### Crystals of space group Ccce compared by lattice parameter c and mean nearest-neighbour distance

This table covers 6 crystals of space group Ccce. The lattice parameter c and mean nearest-neighbour distance shown for each were calculated with SevenNet-0, with SevenNet 0.13.0 as the code.

```
crystal   c (Å)  mean nearest-neighbour distance (Å)
AuSn4    6.5111                                2.926
In4Au    6.3872                                2.871
PdSn4    6.4668                                2.832
PtSn4    6.4474                                2.831
IrSn4    6.4068                                2.790
Bi2SeO6  5.8006                                1.980
```

The lattice parameter c and the mean nearest-neighbour distance mostly move together here. A crystal with a larger lattice parameter c usually also has a larger mean nearest-neighbour distance. The trend does not hold for PtSn4 and In4Au. The lattice parameter c is 6.4474 Å for PtSn4 and 6.3872 Å for In4Au, while the mean nearest-neighbour distance is 2.831 Å for PtSn4, which is smaller than the 2.871 Å of In4Au. For the lattice parameter c, the range runs from 5.8006 Å for Bi2SeO6 up to 6.5111 Å for AuSn4.